Mean nearest-neighbour distance and surface energy of films that contain germanium

We have now calculated the mean nearest-neighbour distance and surface energy for 13 films that contain germanium, using SevenNet-0+D3(BJ) in SevenNet, and the results are collected in the table.

```
crystal            crystal structure    film  mean nearest-neighbour distance (Å)  surface energy (J/m²)
Ca4SiGe(101)                  P4/mmm  16.4 Å                               3.0537                  0.597
TiGeO4(010)                     Cmmm  12.9 Å                               1.8750                  1.034
SiGeN2O(100)                    P2_1   4.8 Å                               1.6633                  1.795
SiGeO4(010)                   P2_1/c   8.7 Å                               1.7747                  1.291
SiGe2Pb3C6(10-10)               P31m  10.4 Å                               2.0211                  0.892
GeO2(100)                     rutile   4.4 Å                               1.8347                  1.088
GeSnO4(001)                   P2_1/c  10.2 Å                               1.8973                  1.533
Al2SiGeO7(010)                    Cm   7.8 Å                               1.7268                  1.790
ZrGeO4(010)                     Cmmm   6.8 Å                               1.9200                  1.081
HfGeO4(010)                     Cmmm  10.0 Å                               1.9447                  1.513
Si3GeO8(010)                    Cmmm   9.1 Å                               1.7630                  1.537
LiGeBO4(100)                     I-4  11.3 Å                               1.5841                  1.627
Mg6SiGe2(100)                   Immm   9.1 Å                               2.7122                  1.002
```

Where the mean nearest-neighbour distance is larger, the surface energy is usually lower. A case that breaks the pattern is HfGeO4(010) next to TiGeO4(010). Its mean nearest-neighbour distance is larger, 1.9447 Å compared with 1.8750 Å, and still its surface energy is higher, 1.513 J/m² compared with 1.034 J/m².